Films that contain oxygen compared by ionisation energy, electron affinity and band gap

Using VASP at the PBE+D3(BJ) level, the ionisation energy, electron affinity and band gap were obtained for 13 films that contain oxygen. They are listed below. The crystal structures had previously been relaxed with PBE.

```
crystal        crystal structure    film  ionisation energy (eV)  electron affinity (eV)  band gap (eV)
AlPO4(100)                   I-4  10.2 Å                     8.4                   4.577            3.8
SiO2(0001)                P3_221   5.5 Å                     8.3                   4.975            3.3
GeO2(0001)                P3_221   7.7 Å                     8.2                   5.602            2.6
GeSnO4(100)              P-42_1m   9.3 Å                     7.9                   6.459            1.5
Ge2N2O(010)               Cmc2_1  11.7 Å                     6.6                   4.987            1.6
MgSiO3(100)                 C2/m   5.2 Å                     6.3                   3.563            2.8
ZnO(10-10)              wurtzite   8.5 Å                     5.8                   4.785            1.0
LiInO2(001)             I4_1/amd   9.5 Å                     5.2                   4.165            1.1
MgZnO2(11-20)               R-3m   9.1 Å                     4.9                   3.794            1.1
MgO(110)               rock salt  16.5 Å                     4.7                   2.557            2.1
InCu3O2(0001)               R-3m  13.1 Å                     4.4                   3.945            0.4
LaAgSO(100)               P4/nmm   8.2 Å                     4.1                   2.712            1.4
Bi2TeO2(101)              I4/mmm  11.5 Å                     4.0                   3.387            0.6
```

GeSnO4(100) has the largest electron affinity in the table (6.459 eV) and MgO(110) the smallest (2.557 eV). The electron affinity and the ionisation energy tend to rise together. Compare GeSnO4(100) with AlPO4(100): the electron affinity is 6.459 eV and 4.577 eV respectively, so GeSnO4(100) has the larger electron affinity, yet its ionisation energy is lower (7.9 eV against 8.4 eV). Averaged over the 3 crystals that contain germanium, the electron affinity is 5.683 eV, against 3.846 eV for the rest.